In the following table, 11 crystals of space group C2/m are compared by their density, volume per atom and formation energy, as calculated with r2SCAN in VASP 6.6.1. The chemical formula fixes the mean atomic mass, so this quantity requires no calculation.

| crystal | density (g/cm³) | volume per atom (Å³) | formation energy (eV/atom) | mean atomic mass (u) |
|---|---|---|---|---|
| Pd2W3Si4 | 11.34 | 14.26 | 0.047 | 97 |
| Hf4Ti3N7 | 10.52 | 10.78 | -1.979 | 68 |
| Ta6C5 | 14.39 | 12.02 | -0.747 | 104 |
| Ti2SiGe | 5.34 | 15.28 | -0.491 | 49 |
| Hf4Ta3C7 | 13.47 | 11.81 | -1.031 | 96 |
| CdHg4Te3Se2 | 9.03 | 26.77 | -0.153 | 146 |
| NbNO | 5.03 | 13.52 | -1.994 | 41 |
| Hf2TaW2C5 | 14.20 | 11.29 | -0.582 | 97 |
| Hf3Ti2TaN6 | 11.50 | 10.78 | -1.815 | 75 |
| Na2Ag4S3 | 5.25 | 20.16 | -0.528 | 64 |
| Ge6Te2SeS3 | 5.24 | 22.88 | -0.074 | 72 |

As a rule, though with some exceptions, the volume per atom is larger for crystals whose formation energy is higher. Against this tendency, the volume per atom of Hf2TaW2C5 is smaller than that of NbNO, 11.29 Å³ as opposed to 13.52 Å³, even though Hf2TaW2C5 has the higher formation energy of the two (-0.582 eV/atom as opposed to -1.994 eV/atom). A mean volume per atom of 11.16 Å³ is found for the 4 crystals that contain hafnium, against 17.84 Å³ for all others in the table.